### Computed distance to the site's neighbours and change in volume per atom for a set of point defects in crystals that contain titanium

The table lists 16 point defects in crystals that contain titanium with their distance to the site's neighbours and change in volume per atom, calculated with MACE-MPA-0 in MACE.

| crystal | crystal structure | defect | mean distance to neighbours (Å) | change in volume (%) |
|---|---|---|---|---|
| Ba2SrTi3O9 | Cm | Fe-doped, cell of 30 atoms | 1.9984 | -0.43 |
| Hf2TiVO8 | Cm | 6.25% N | 1.9645 | 0.25 |
| HfTiN2 | P4/mmm | 6.25% C | 2.1640 | 0.29 |
| Ti3Te2Se2 | Pm | 12.5% Br | 2.7576 | 0.29 |
| ZrTiSi4 | Amm2 | Al-doped, cell of 30 atoms | 2.7671 | 0.37 |
| TiTaSi4 | C2/m | Ge-doped, cell of 36 atoms | 2.6256 | 0.42 |
| ZrTiSn2 | Pmn2_1 | Pb-doped, cell of 32 atoms | 3.0591 | 0.52 |
| Ba2TiPbO6 | Fm-3m | N-doped, cell of 30 atoms | 2.0276 | 0.62 |
| TiCo2Sn | Heusler | 25% Ni | 2.6339 | 0.94 |
| TiO2 | Pbcn | 25% Ga | 2.0120 | 0.97 |
| Ba2TiTaO6 | P4/mmm | 16.7% N | 2.0553 | 1.65 |
| SrTiO3 | P4/mmm | 16.7% N, +1% biaxial strain in the (001) plane | 1.9564 | 1.81 |
| HfTi3O8 | C222 | Nb-doped, cell of 36 atoms | 2.0116 | 1.86 |
| Ti2Mo5 | Fmmm | 20% Ta | 2.8189 | 2.69 |
| Ti7C3N4 | R3m | 14.3% Zr | 2.2795 | 4.32 |
| BaSrTi2O6 | Pmm2 | P-doped, cell of 30 atoms | 2.2930 | 7.65 |

The change in volume per atom does not follow the distance to the site's neighbours in any clear way here. Averaged over the 3 crystals that contain strontium, the change in volume per atom is 3.01 %. Over the remaining crystals it is 1.17 %. The change in volume per atom of P-doped BaSrTi2O6, 7.65 %, is the largest change in volume per atom in the table. At the other end stands Fe-doped Ba2SrTi3O9 with -0.43 %. Ti7C3N4 with 14.3% Zr and P-doped BaSrTi2O6 have nearly the same distance to the site's neighbours (2.2795 Å and 2.2930 Å) but clearly different changes in volume per atom (4.32 % and 7.65 %).